## Table of formation energy and band gap for crystals of space group P2_1/m

Below are the formation energy and band gap of 20 crystals of space group P2_1/m. They were calculated with rev-vdW-DF2. The program was VASP. The column for mean atomic mass needs no calculation. It is taken from the chemical formula.

```
crystal    formation energy (eV/atom)  mean atomic mass (u)  band gap (eV)
MoSe2                         −0.5746                    85            0.0
Re2Te3Se                      −0.0273                   139            0.0
Sn2TeSe                       −0.3706                   111            0.3
ReMoS4                        −0.7294                    68            0.0
W2Se3S                        −0.6516                   106            0.9
NbPtSe4                       −0.5729                   101            0.0
TiSnTeSe3                     −0.6142                    89            0.0
ReMoTe4                       −0.0943                   132            0.0
ReMoSe4                       −0.4243                   100            0.0
BaCSNCl                       −1.2552                    46            4.0
Pb3TeO6                       −1.1647                    85            1.1
MgSnO2                        −1.9949                    44            1.8
Sn2Se3S                       −0.3760                    84            0.5
Pb3SO6                        −1.4820                    75            2.8
CdSnO2                        −1.2249                    66            0.6
ZrTe2S                        −0.9307                    95            0.0
CrReO6                        −1.5816                    42            0.0
TiSe3                         −0.8611                    71            0.0
PtSeS                         −0.4194                   102            0.0
ZrS3                          −1.4177                    47            1.0
```

The formation energy ranges from −1.9949 eV/atom for MgSnO2 to −0.0273 eV/atom for Re2Te3Se. In most cases, the crystal with the higher mean atomic mass also has the higher formation energy. Compare W2Se3S with Sn2Se3S. The mean atomic mass is higher for W2Se3S (106 u against 84 u). The formation energy is lower for W2Se3S (−0.6516 eV/atom against −0.3760 eV/atom). This runs against the tendency. In mean atomic mass, Pb3TeO6 and Sn2Se3S hardly differ (85 u and 84 u). In formation energy they differ clearly (−1.1647 eV/atom and −0.3760 eV/atom).